# Crystals of three elements: density, bulk modulus and Young's modulus

Set: 9 crystals of three elements. Quantities: density, bulk modulus and Young's modulus. Source: MACE-MPA-0 calculations in MACE 0.3.16.

```json
[
  {"crystal": "Cs5AuSb2", "structure": "R-3m", "density (g/cm³)": 4.954, "bulk modulus (GPa)": 14.7, "Young's modulus (GPa)": 15.53},
  {"crystal": "BaCaAl8", "structure": "Cmmm", "density (g/cm³)": 2.913, "bulk modulus (GPa)": 54.2, "Young's modulus (GPa)": 68.49},
  {"crystal": "BeSO4", "structure": "I-4", "density (g/cm³)": 2.350, "bulk modulus (GPa)": 30.4, "Young's modulus (GPa)": 71.03},
  {"crystal": "Ga5SbAs4", "structure": "Cm", "density (g/cm³)": 5.157, "bulk modulus (GPa)": 56.6, "Young's modulus (GPa)": 74.89},
  {"crystal": "AlGa5As6", "structure": "C222", "density (g/cm³)": 4.839, "bulk modulus (GPa)": 67.6, "Young's modulus (GPa)": 86.49},
  {"crystal": "Sc2GaCo", "structure": "P4/mmm", "density (g/cm³)": 5.337, "bulk modulus (GPa)": 87.7, "Young's modulus (GPa)": 119.69},
  {"crystal": "Co3Ni2Ru", "structure": "P3m1", "density (g/cm³)": 9.489, "bulk modulus (GPa)": 205.1, "Young's modulus (GPa)": 255.76},
  {"crystal": "Ta2NbGe6", "structure": "C222", "density (g/cm³)": 10.123, "bulk modulus (GPa)": 185.0, "Young's modulus (GPa)": 288.46},
  {"crystal": "Lu2Ge2O7", "structure": "Fd-3m", "density (g/cm³)": 8.335, "bulk modulus (GPa)": 206.4, "Young's modulus (GPa)": 291.91}
]
```

A higher density usually goes with a higher Young's modulus in this table. Compare Cs5AuSb2 and BeSO4. Cs5AuSb2 has the higher density, 4.954 g/cm³ against 2.350 g/cm³. Its Young's modulus, 15.53 GPa, is still lower than the 71.03 GPa of BeSO4. Of all entries, Ta2NbGe6 shows the highest density, 10.123 g/cm³. At the other end is BeSO4, with 2.350 g/cm³.